A comparison of band gap, maximum atomic spin moment and lattice parameter a across crystals of space group F-43m that contain oxygen

The table below lists the band gap, maximum atomic spin moment and lattice parameter a of 10 crystals of space group F-43m that contain oxygen, all calculated with PBE in VASP 6.6.1. It is worth bearing in mind that PBE usually gives band gaps smaller than those measured.

| crystal | band gap (eV) | max. spin moment of an atom (μB) | a (Å) |
|---|---|---|---|
| Mn3O4 | 0.00 | 4.3 | 8.5466 |
| SrCaNbFeO6 | 0.00 | 2.4 | 7.8568 |
| SrNdTaZnO6 | 0.00 | 3.0 | 8.0437 |
| CaNdTaZnO6 | 0.00 | 3.0 | 7.9906 |
| SrCaTiFeO6 | 0.00 | 1.6 | 7.6670 |
| MnFe4CoO8 | 0.00 | 4.1 | 8.1956 |
| MnFe5O8 | 0.00 | 3.7 | 8.4225 |
| BaSrDyTaO6 | 0.00 | 4.8 | 8.4891 |
| CaNbFePbO6 | 0.00 | 4.0 | 7.8789 |
| BaEuHfTiO6 | 0.00 | 6.6 | 8.1353 |

- Of the crystals in the table, Mn3O4 has the largest lattice parameter a (8.5466 Å) and SrCaTiFeO6 has the smallest lattice parameter a (7.6670 Å).
- In most cases a larger maximum atomic spin moment goes with a larger lattice parameter a.
- CaNbFePbO6 and SrNdTaZnO6 are a case where the tendency fails, since CaNbFePbO6 has the larger maximum atomic spin moment (4.0 μB compared with 3.0 μB) but a lattice parameter a that is smaller (7.8789 Å compared with 8.0437 Å).